Computed density and mean nearest-neighbour distance for crystals that contain carbon

This brief covers 12 crystals that contain carbon. Their density and mean nearest-neighbour distance, as listed in the table, were calculated with MACE-MPA-0+D3(BJ) in MACE. The mean atomic mass requires no calculation beyond the formula and is given for reference.

| crystal | density (g/cm³) | mean nearest-neighbour distance (Å) | mean atomic mass (u) |
|---|---|---|---|
| P2H2C9S2Cl2 (P-1) | 1.941 | 1.445 | 18.06 |
| La4C4SO3 (Cm) | 4.992 | 2.024 | 56.98 |
| GeC (P-6m2) | 5.658 | 1.800 | 42.32 |
| Si2CO6 (C222) | 2.590 | 1.488 | 18.24 |
| TiSi4C5 (R3m) | 3.376 | 1.895 | 22.03 |
| AgCNO (Cmcm) | 4.007 | 1.440 | 37.47 |
| H5C9SClO (P-1) | 1.631 | 1.276 | 11.57 |
| LiH3CS3 (Pna2_1) | 1.431 | 1.508 | 14.77 |
| NaLi3C4 (Pmm2) | 1.480 | 1.774 | 11.48 |
| SiC (P-6m2) | 3.136 | 1.756 | 20.05 |
| SiSnC2 (P6_3mc) | 5.354 | 1.959 | 42.70 |
| SnC (zinc blende) | 6.892 | 2.171 | 65.36 |

Crystals with a larger mean nearest-neighbour distance tend to have a higher mean atomic mass as well. NaLi3C4 and AgCNO run against this tendency. The mean nearest-neighbour distance of NaLi3C4 is larger (1.774 Å against 1.440 Å), yet its mean atomic mass is lower (11.48 u against 37.47 u). The largest mean nearest-neighbour distance in the table belongs to SnC (2.171 Å). The smallest belongs to H5C9SClO (1.276 Å).